### Crystals of four elements: computed Young's modulus, Debye temperature and volume per atom

Below are the Young's modulus, Debye temperature and volume per atom of 10 crystals of four elements. These were computed, not measured. We used HSEsol as run in the unnamed plane-wave code. We did not calculate the mean atomic mass. We read it off the chemical formula.

\begin{tabular}{lrrrrr}
\hline
crystal & structure & mean atomic mass (u) & Young's modulus (GPa) & elastic Debye temperature (K) & volume per atom (Å³) \\
\hline
Sr2ScRuO6 & Fm-3m & 42 & 263.2 & 618 & 12.320 \\
HfZn3Al2Ga & C2/m & 71 & 143.0 & 373 & 17.700 \\
HfZn3AlGa2 & C2/m & 77 & 140.8 & 354 & 17.624 \\
Ga2Cu2SeS3 & C2 & 55 & 98.5 & 349 & 19.033 \\
GaCuSeS & Cc & 61 & 94.3 & 327 & 19.780 \\
MgZnGe2As4 & I-4 & 67 & 91.3 & 318 & 23.136 \\
Ga2Cu2Se3S & C2 & 67 & 90.0 & 307 & 20.564 \\
LiAl2AgS4 & I-4 & 37 & 63.0 & 341 & 20.045 \\
LiAl2AgSe4 & I-4 & 61 & 52.3 & 250 & 23.291 \\
LiAl2AgTe4 & I-4 & 85 & 43.4 & 200 & 29.422 \\
\hline
\end{tabular}

The highest Young's modulus belonged to Sr2ScRuO6. It came to 263.2 GPa. The lowest belonged to LiAl2AgTe4, at 43.4 GPa. Volume per atom and Young's modulus tended to move in opposite directions. A larger volume per atom usually came with a lower Young's modulus. MgZnGe2As4 went against this. Its volume per atom was larger than that of LiAl2AgS4 (23.136 Å³ against 20.045 Å³). Yet its Young's modulus was higher: 91.3 GPa against 63.0 GPa. We followed one group downward: LiAl2AgS4 63.0 GPa, LiAl2AgSe4 52.3 GPa, LiAl2AgTe4 43.4 GPa. The Young's modulus dropped at each step. The 3 crystals that contain lithium had a mean Young's modulus of 52.9 GPa. The others averaged 131.6 GPa.